# Point defects in crystals that contain vanadium: maximum atomic spin moment and gap between filled and empty levels

This data set contains 10 point defects in crystals that contain vanadium. For each, VASP with r2SCAN provides the calculated maximum atomic spin moment and gap between filled and empty levels.

```json
[
  {"crystal": "LiV2O5", "crystal structure": "Pnma", "defect": "Ti-doped, cell of 32 atoms", "max. spin moment of an atom (μB)": 0.9, "gap between filled and empty levels (eV)": 0.77},
  {"crystal": "BiVO4", "crystal structure": "I4_1/a", "defect": "Si-doped, cell of 24 atoms", "max. spin moment of an atom (μB)": 1.0, "gap between filled and empty levels (eV)": 0.48},
  {"crystal": "CaV2O5", "crystal structure": "Pmmn", "defect": "Cr-doped, cell of 32 atoms", "max. spin moment of an atom (μB)": 2.0, "gap between filled and empty levels (eV)": 0.18},
  {"crystal": "KVH3", "crystal structure": "cubic perovskite", "defect": "Cr-doped, cell of 40 atoms", "max. spin moment of an atom (μB)": 3.8, "gap between filled and empty levels (eV)": 0.00},
  {"crystal": "CsVBr3", "crystal structure": "P6_3/mmc", "defect": "Br vacancy, cell of 29 atoms", "max. spin moment of an atom (μB)": 2.9, "gap between filled and empty levels (eV)": 1.45},
  {"crystal": "RbVBr3", "crystal structure": "P6_3/mmc", "defect": "V vacancy, cell of 29 atoms", "max. spin moment of an atom (μB)": 2.5, "gap between filled and empty levels (eV)": 0.31},
  {"crystal": "Li6VCl8", "crystal structure": "Fm-3m", "defect": "Cl vacancy (6-fold site), cell of 29 atoms", "max. spin moment of an atom (μB)": 2.6, "gap between filled and empty levels (eV)": 0.55},
  {"crystal": "Ta2VO6", "crystal structure": "P4_2/mnm", "defect": "Bi-doped, cell of 36 atoms", "max. spin moment of an atom (μB)": 2.2, "gap between filled and empty levels (eV)": 0.00},
  {"crystal": "LuVO4", "crystal structure": "I4_1/a", "defect": "Ge-doped, cell of 24 atoms", "max. spin moment of an atom (μB)": 0.1, "gap between filled and empty levels (eV)": 0.00},
  {"crystal": "Ta3VO10", "crystal structure": "Amm2", "defect": "Hf-doped, cell of 42 atoms", "max. spin moment of an atom (μB)": 0.2, "gap between filled and empty levels (eV)": 0.54}
]
```

We see no clear link between the gap between filled and empty levels and the maximum atomic spin moment across this table. The Cl vacancy in Li6VCl8 and Hf-doped Ta3VO10 have nearly the same gap between filled and empty levels (0.55 eV and 0.54 eV) but clearly different maximum atomic spin moments (2.6 μB and 0.2 μB).